## Computed formation energy and volume per atom of crystals that contain carbon

For 12 crystals that contain carbon, PET-OMat-S calculations in UPET yield the formation energy and volume per atom shown in the table.

| crystal | formation energy (eV/atom) | volume per atom (Å³) |
|---|---|---|
| VSiSnC (P3m1) | 0.7466 | 17.84 |
| TaGaGeC (P3m1) | 0.5421 | 16.39 |
| SiGeC (P3m1) | 0.3664 | 14.17 |
| FeCo2SnC (P4/mmm) | −0.0075 | 11.28 |
| SrZrC4 (C2/m) | −0.0245 | 14.22 |
| NbW3C4 (Imm2) | −0.1953 | 10.84 |
| Nb4Cr2C3 (P-3m1) | −0.2881 | 12.91 |
| Nb4C3 (R-3m) | −0.5182 | 12.72 |
| ScBC (P6_3/mmc) | −0.6346 | 9.01 |
| Ti6VSiC4 (P-6m2) | −0.7011 | 12.23 |
| Ti4WC5 (R-3m) | −0.7201 | 10.24 |
| Hf4C3N (R-3m) | −1.2597 | 12.34 |

The volume per atom and the formation energy mostly increase together across the table. Compare Nb4Cr2C3 and FeCo2SnC. The volume per atom of Nb4Cr2C3 is larger, 12.91 Å³ against 11.28 Å³, yet its formation energy of −0.2881 eV/atom is lower than the −0.0075 eV/atom of FeCo2SnC. Splitting the table, the 3 crystals that contain silicon give a mean volume per atom of 14.75 Å³, the remaining ones 12.22 Å³. VSiSnC has the largest volume per atom in the table, at 17.84 Å³, and ScBC the smallest, at 9.01 Å³.